### Table of volume per atom and density for crystals that contain hafnium

This memo reports volume per atom and density for 10 crystals that contain hafnium. All values come from PBEsol calculations in Quantum ESPRESSO. These calculations do not establish that every crystal here can be made. Some exist only on paper.

| crystal | structure | volume per atom (Å³) | density (g/cm³) |
|---|---|---|---|
| Zr2Hf2CN2 | P2 | 13.6 | 10.1 |
| ZrHfMoN3 | I4mm | 11.1 | 10.2 |
| HfGeTe | P4/nmm | 20.7 | 10.1 |
| HfSeSN2 | I-4m2 | 15.4 | 6.9 |
| HfMo5N6 | C2/m | 10.1 | 10.2 |
| HfTaSi2 | Immm | 16.2 | 10.6 |
| La4Hf3TiO14 | R-3m | 13.5 | 7.6 |
| Hf2CN | Pmmn | 11.8 | 13.4 |
| ZrHf2NbO8 | Amm2 | 10.8 | 8.6 |
| La2HfTiO7 | Imma | 13.2 | 7.0 |

The table shows no clear relation between the density and the volume per atom. Density equals the mean atomic mass divided by the volume per atom. With the mass in u and the volume in Å³, multiplying the quotient by 1.6605 gives the density in g/cm³. HfGeTe and HfMo5N6 share almost the same density (10.1 g/cm³, 10.2 g/cm³) and still differ clearly in volume per atom (20.7 Å³, 10.1 Å³).